**Calculated volume per atom, density and band gap of crystals of space group Cm**

For each of 17 crystals of space group Cm, the table shows the volume per atom, density and band gap. These are calculated values (AM05, VASP).

| crystal | volume per atom (Å³) | density (g/cm³) | band gap (eV) |
|---|---|---|---|
| WN | 10.67 | 15.39 | 0.0 |
| Sn2Sb2Se5 | 27.75 | 5.82 | 0.0 |
| W3Si5Ge | 13.52 | 10.43 | 0.0 |
| SiC | 10.38 | 3.21 | 0.0 |
| Ta3Si5Ge | 14.54 | 9.59 | 0.0 |
| Mo3Si5Ge | 13.44 | 6.88 | 0.0 |
| AlGaW2S8 | 18.12 | 5.51 | 0.0 |
| TiSn3Se2S6 | 23.53 | 4.44 | 0.2 |
| Ge3SnTe4 | 27.60 | 6.37 | 0.3 |
| Al5Sb4As | 28.15 | 4.11 | 0.4 |
| Sc2Sn2Se5 | 25.44 | 5.24 | 0.5 |
| Si2GeC | 14.90 | 3.92 | 0.7 |
| Al5AsP4 | 20.99 | 2.64 | 1.2 |
| MgCdS2 | 23.87 | 3.49 | 2.1 |
| In2SiGeO7 | 12.54 | 5.32 | 2.5 |
| Ga2SiGeO7 | 11.10 | 4.79 | 2.8 |
| Al2SiGeO7 | 10.54 | 3.82 | 3.8 |

Al5Sb4As has the largest volume per atom in the table, at 28.15 Å³. SiC has the smallest volume per atom, at 10.38 Å³. The density does not follow the volume per atom in any clear way. Density is the mean atomic mass divided by the volume per atom. With mass in u and volume in Å³, multiply by 1.6605 to get g/cm³. WN and Al2SiGeO7 have nearly the same volume per atom (10.67 Å³ and 10.54 Å³) but clearly different density (15.39 g/cm³ and 3.82 g/cm³). The mean volume per atom is 26.08 Å³ among the 4 crystals that contain tin and 15.60 Å³ among the others.